## Table of transverse speed of sound and mean nearest-neighbour distance for crystals of space group Cm that contain oxygen

Calculated transverse speed of sound and mean nearest-neighbour distance of 13 crystals of space group Cm that contain oxygen (SevenNet-0+D3(BJ), SevenNet 0.13.0). The mean atomic mass requires no calculation, only the formula.

\begin{tabular}{lrrr}
\hline
crystal & transverse speed of sound (km/s) & mean nearest-neighbour distance (Å) & mean atomic mass (u) \\
\hline
MgZnSiO4 & 2.93 & 1.741 & 26.0 \\
In2SiGeO7 & 3.02 & 1.766 & 40.2 \\
La2SiGeO7 & 2.49 & 1.818 & 44.6 \\
Ge4SN4O & 3.21 & 1.853 & 39.5 \\
HfTi2VO8 & 3.04 & 1.882 & 37.8 \\
AlInO3 & 3.12 & 1.902 & 38.0 \\
Sc2AlGaO6 & 3.96 & 1.926 & 28.3 \\
ScGa2InO6 & 2.55 & 1.942 & 39.5 \\
SrHfTaNbO8 & 2.17 & 1.978 & 55.7 \\
TaIn2SbO8 & 2.17 & 2.004 & 55.0 \\
Zn3CdO4 & 2.27 & 2.013 & 46.6 \\
MgZnCdO3 & 2.43 & 2.020 & 41.7 \\
Hf4SN4O & 1.52 & 2.039 & 81.8 \\
\hline
\end{tabular}

The transverse speed of sound ranges from 1.52 km/s for Hf4SN4O to 3.96 km/s for Sc2AlGaO6. A higher transverse speed of sound tends to go with a lower mean atomic mass, with some exceptions.

The trend does not hold for Ge4SN4O and MgZnSiO4. Ge4SN4O has the higher transverse speed of sound, 3.21 km/s against 2.93 km/s, but its mean atomic mass is higher, 39.5 u against 26.0 u. Averaged over the 3 crystals that contain hafnium, the transverse speed of sound is 2.24 km/s. Over the others it is 2.81 km/s.